This table holds calculated mean nearest-neighbour distance and density for 9 crystals of three elements. The method is PBE, the program CP2K 2026.2.

| crystal | mean nearest-neighbour distance (Å) | density (g/cm³) |
|---|---|---|
| Na2HgO2 (I4/mmm) | 2.154 | 5.73 |
| GeSnO4 (I-4m2) | 1.958 | 5.50 |
| NiRuSi4 (R-3m) | 2.377 | 5.25 |
| Si4SnC5 (R3m) | 1.911 | 4.15 |
| Ca4Se3S (Pm-3m) | 2.961 | 3.43 |
| Mg3CdS4 (P-6m2) | 2.529 | 2.82 |
| TaSi4Ge5 (Cm) | 2.430 | 4.74 |
| SnAsF (half-Heusler) | 2.709 | 5.77 |
| CdSiAs2 (I-42d) | 2.472 | 4.83 |

Of all entries, SnAsF has the highest density (5.77 g/cm³) and Mg3CdS4 the lowest (2.82 g/cm³). Across this table, mean nearest-neighbour distance and density are not clearly related. The density hardly differs between Na2HgO2 (5.73 g/cm³) and SnAsF (5.77 g/cm³), while the mean nearest-neighbour distance does (2.154 Å against 2.709 Å). PBE tends to overestimate volumes slightly and hence underestimate densities.